## Point defects in crystals that contain molybdenum: change in volume per atom and distance to the site's neighbours

We consider here 12 point defects in crystals that contain molybdenum, whose change in volume per atom and distance to the site's neighbours were computed with PBE+D3(BJ) in VASP 6.6.1 and are listed in the table that follows.

\begin{tabular}{lrrrr}
\hline
crystal & crystal structure & defect & change in volume (\%) & mean distance to neighbours (Å) \\
\hline
TaWMo2Se8 & P3m1 & Bi-doped, cell of 36 atoms & 0.656 & 3.02 \\
ZrMoS4 & P-6m2 & I-doped, −1.6\% biaxial strain in the (0001) plane, cell of 24 atoms & 3.522 & 2.91 \\
HfMoS4 & P-6m2 & 2.78\% Bi & 0.708 & 2.89 \\
W2Mo2Se3S5 & P3m1 & 16.7\% Sb & 0.810 & 2.86 \\
ReMoTe2S2 & P3m1 & Sb-doped, cell of 24 atoms & -0.149 & 2.80 \\
NbW2MoS8 & P3m1 & Bi-doped, cell of 36 atoms & 3.684 & 2.70 \\
WMoTeS3 & P3m1 & Nb-doped, −1.5\% biaxial strain in the (0001) plane, cell of 24 atoms & 0.111 & 2.59 \\
Mo4TeSe5S2 & P3m1 & 20\% Cl & -0.317 & 2.58 \\
Ta2Mo2TeS7 & Cm & 7.14\% As & 0.112 & 2.56 \\
WMo2Se3S3 & Cm & 11.1\% P & -1.111 & 2.43 \\
WMoSeS3 & Pm & P-doped, cell of 24 atoms & -1.649 & 2.41 \\
VMoSe2S2 & P3m1 & Cr-doped, cell of 24 atoms & -1.163 & 2.38 \\
\hline
\end{tabular}

Taken as a whole, the table shows the distance to the site's neighbours increasing with the change in volume per atom, albeit not in every case. Compare Bi-doped NbW2MoS8 with Bi-doped TaWMo2Se8: the change in volume per atom is larger for Bi-doped NbW2MoS8 (3.684 %, against 0.656 %), whereas the distance to the site's neighbours is smaller (2.70 Å, against 3.02 Å). No crystal in the table exceeds Bi-doped TaWMo2Se8 in distance to the site's neighbours (3.02 Å), and none falls below Cr-doped VMoSe2S2 (2.38 Å).